Calculated with PBE in GPAW 26.7.0, the electron affinity, band gap and ionisation energy of 15 films with (11-20) faces are summarized in the following table. Prior to these calculations, all structures were relaxed with LDA.

| crystal | crystal structure | film | electron affinity (eV) | band gap (eV) | ionisation energy (eV) |
|---|---|---|---|---|---|
| Li2NbBiO6(11-20) | R-3 | 10.3 Å | 6.0 | 1.15 | 7.112 |
| Ga3SbP2(11-20) | P3m1 | 6.0 Å | 4.9 | 0.23 | 5.096 |
| AlGaO3(11-20) | R3c | 9.7 Å | 4.7 | 2.37 | 7.063 |
| InCuO2(11-20) | P6_3/mmc | 6.6 Å | 4.1 | 0.35 | 4.484 |
| Ga3AsP2(11-20) | P3m1 | 7.7 Å | 4.1 | 1.10 | 5.209 |
| Ga4SbAsP2(11-20) | – | 8 Å, As at the surface | 4.0 | 0.97 | 5.014 |
| Ga2BiAs(11-20) | R3m | 10.5 Å | 4.0 | 0.33 | 4.326 |
| LiBSe2(11-20) | P3m1 | 5.3 Å | 4.0 | 1.06 | 5.034 |
| InCuPI(11-20) | R3m | 10.3 Å | 3.9 | 0.95 | 4.874 |
| GaBP2(11-20) | R3m | 3.5 Å | 3.9 | 1.59 | 5.473 |
| HgZnTe2(11-20) | R3m | 6.6 Å | 3.7 | 1.23 | 4.956 |
| AlGaSbAs(11-20) | R3m | 4.1 Å | 3.7 | 1.49 | 5.161 |
| AlInAsP(11-20) | R3m | 4.0 Å | 3.5 | 1.94 | 5.416 |
| BN(11-20) | wurtzite | 6.4 Å | 2.7 | 3.60 | 6.292 |
| Na2BrCl(11-20) | R-3m | 15.9 Å | 1.9 | 4.13 | 6.011 |

At 4.13 eV, the band gap of Na2BrCl(11-20) is the largest in the table. That of Ga3SbP2(11-20), 0.23 eV, is the smallest. With few exceptions, the ionisation energy is higher where the band gap is larger. For AlInAsP(11-20) and Li2NbBiO6(11-20), the trend does not hold: the band gap is 1.94 eV for AlInAsP(11-20) and 1.15 eV for Li2NbBiO6(11-20), whereas the ionisation energy is 5.416 eV and 7.112 eV, respectively, so the ionisation energy of AlInAsP(11-20) is lower.